## The maximum shift of a host atom, outward shift of the neighbours and density of states near the Fermi level of lithium vacancies

Using PBEsol in GPAW, we calculated the maximum shift of a host atom, outward shift of the neighbours and density of states near the Fermi level of 14 lithium vacancies, and the results are collected in the table below.

```
crystal  crystal structure                                                                 defect  max. shift of a host atom (Å)  mean outward shift of neighbours (Å)  DOS within 0.4 eV of the Fermi level (states/eV per atom)
LiZn             CsCl type                                           Li vacancy, cell of 31 atoms                           0.23                                  -0.2                                                      0.317
Li2CdGe            Heusler                                           Li vacancy, cell of 31 atoms                           0.38                                  -0.2                                                      0.305
LiGa                 Fd-3m                                           Li vacancy, cell of 31 atoms                           0.35                                  -0.2                                                      0.103
Li2GaRh              F-43m                   Li vacancy (next to 4 Ga and 4 Li), cell of 31 atoms                           0.18                                  -0.1                                                      0.330
Li2Ga                 Cmcm                            Li vacancy (14-fold site), cell of 35 atoms                           0.70                                  -0.1                                                      0.264
Li3Pb                Fm-3m                            Li vacancy (next to 8 Li), cell of 31 atoms                           0.13                                  -0.1                                                      0.347
LiBTeS                Pmm2                                           Li vacancy, cell of 31 atoms                           0.37                                  -0.1                                                      0.168
Li3GaIn                R3m             Li vacancy (next to 3 Ga, 4 In and 7 Li), cell of 34 atoms                           0.45                                  -0.1                                                      0.218
LiGa2Ir             I4/mmm  Li vacancy, +1.5% biaxial strain in the (001) plane, cell of 31 atoms                           0.12                                   0.0                                                      0.400
LiPd               WC type                                           Li vacancy, cell of 35 atoms                           0.09                                   0.0                                                      0.318
Li2Si                 R-3m                            Li vacancy (13-fold site), cell of 23 atoms                           0.19                                   0.0                                                      0.191
Li5Tl2                R-3m                             Li vacancy (site 1 of 3), cell of 27 atoms                           0.17                                   0.0                                                      0.356
Li                    R-3m                             Li vacancy (site 2 of 2), cell of 47 atoms                           0.06                                   0.0                                                      0.465
LiFeP               P4/nmm                                           Li vacancy, cell of 23 atoms                           0.05                                   0.0                                                      0.710
```

No crystal in the table has a maximum shift of a host atom above that of the Li vacancy in Li2Ga, which comes to 0.70 Å, and none falls below that of the Li vacancy in LiFeP, at 0.05 Å. A larger maximum shift of a host atom tends to go with a lower density of states near the Fermi level in this table. The comparison of the Li vacancy in Li2Ga with the Li vacancy in LiGa goes against the trend. With 0.70 Å to 0.35 Å, the Li vacancy in Li2Ga has the larger maximum shift of a host atom, but with 0.264 states/eV per atom to 0.103 states/eV per atom, its density of states near the Fermi level is the higher of the two.